This table holds calculated densities of states near the Fermi level for 14 crystals that contain niobium. The method was r2SCAN, run in VASP. The geometries were not relaxed in these runs. They had been relaxed with PBE+D3(BJ) before. Unlike the other columns, the mean atomic mass is fixed by the formula. It was not calculated.

| crystal | mean atomic mass (u) | DOS within 0.2 eV of the Fermi level (states/eV per atom) |
|---|---|---|
| TaNbTe2Se2 (P-6m2) | 114.50 | 0.981 |
| NbPI (P-6m2) | 83.59 | 0.839 |
| NbSe2 (P6_3/mmc) | 83.62 | 0.834 |
| NbSbI (P3m1) | 113.86 | 0.766 |
| NbPt2Te6 (C2/m) | 138.74 | 0.659 |
| NbWTe2S2 (P-6m2) | 99.34 | 0.658 |
| NbSbAs2Cl2 (P3m1) | 72.57 | 0.651 |
| NbReSe2S2 (R3m) | 83.53 | 0.561 |
| NbSbP2Cl2 (P3m1) | 57.92 | 0.488 |
| NbWSe2S2 (Cm) | 83.13 | 0.449 |
| NbMoSe4 (P-6m2) | 84.12 | 0.440 |
| NbPCl (P-6m2) | 53.11 | 0.436 |
| NbBiC2 (P6_3mc) | 81.48 | 0.166 |
| Nb2PdS3O3 (Cm) | 48.49 | 0.130 |

Crystals with a higher mean atomic mass mostly have a higher density of states near the Fermi level as well. Check NbMoSe4 and NbSbAs2Cl2 for yourself. NbMoSe4 has the higher mean atomic mass (84.12 u, against 72.57 u for NbSbAs2Cl2), yet its density of states near the Fermi level (0.440 states/eV per atom) is lower than that of NbSbAs2Cl2 (0.651 states/eV per atom). The tendency fails for NbPt2Te6 and NbPI too. With 138.74 u against 83.59 u, NbPt2Te6 has the higher mean atomic mass. Its density of states near the Fermi level, 0.659 states/eV per atom, is lower than the 0.839 states/eV per atom found for NbPI. Averaged over the 3 crystals that contain tellurium, the density of states near the Fermi level is 0.766 states/eV per atom. Averaged over the others, it is 0.524 states/eV per atom.